Outward shift of the neighbours, maximum shift of a host atom and defect formation energy of carbon vacancies in crystals that contain nitrogen

The outward shift of the neighbours, maximum shift of a host atom and defect formation energy of 7 carbon vacancies in crystals that contain nitrogen were calculated with PET-OMAD-S, using UPET 0.3.1, and are collected in the table.

| crystal | crystal structure | defect | mean outward shift of neighbours (Å) | max. shift of a host atom (Å) | defect formation energy (eV) |
|---|---|---|---|---|---|
| Ta6C2N | P312 | C vacancy (site 2 of 2), cell of 26 atoms | 0.0 | 0.04 | 2.56 |
| TaNbCN | R3m | C vacancy, cell of 27 atoms | 0.0 | 0.06 | 0.84 |
| Hf2CN | R-3m | C vacancy, cell of 31 atoms | 0.1 | 0.06 | 2.07 |
| Zr2HfCN2 | Immm | C vacancy, cell of 29 atoms | 0.1 | 0.08 | 1.88 |
| Hf3C2N | I4/mmm | C vacancy, cell of 29 atoms | 0.1 | 0.10 | 1.87 |
| Ti4CN3 | Cmmm | C vacancy, cell of 31 atoms | 0.1 | 0.11 | 1.23 |
| Nb2CN | P3m1 | C vacancy, cell of 35 atoms | 0.0 | 0.61 | 0.28 |

The C vacancy in Ta6C2N has the highest defect formation energy in the table (2.56 eV), and the C vacancy in Nb2CN the lowest defect formation energy (0.28 eV). A larger maximum shift of a host atom generally goes with a lower defect formation energy in this set. The C vacancy in Hf3C2N and the C vacancy in TaNbCN run counter to this trend. The maximum shift of a host atom is 0.10 Å for the C vacancy in Hf3C2N and 0.06 Å for the C vacancy in TaNbCN, whereas the defect formation energy is 1.87 eV and 0.84 eV, so that the defect formation energy of the C vacancy in Hf3C2N is higher despite its larger maximum shift of a host atom. Defect energies are for neutral defects, with atoms exchanged against the pure elements.